Calculated band gap, lattice parameter b, volume per atom and density, crystals of space group Pm

The following table holds band gap, lattice parameter b, volume per atom and density of 6 crystals of space group Pm, as computed with BLYP in SIESTA. With BLYP, calculated band gaps usually fall below measured values.

| crystal | band gap (eV) | b (Å) | volume per atom (Å³) | density (g/cm³) |
|---|---|---|---|---|
| TaNbO5 | 1.5 | 3.912 | 14.5 | 5.80 |
| TaNb3O10 | 2.4 | 3.615 | 18.1 | 4.07 |
| YAl2GaN4 | 2.1 | 3.350 | 13.2 | 4.22 |
| ScAl2GaN4 | 3.1 | 3.276 | 12.3 | 3.79 |
| Ti3TaNbRu5 | 0.0 | 3.136 | 15.8 | 9.70 |
| NbMo3C2N2 | 0.0 | 2.964 | 11.0 | 8.16 |

We see a general tendency for a larger band gap to go with a lower density.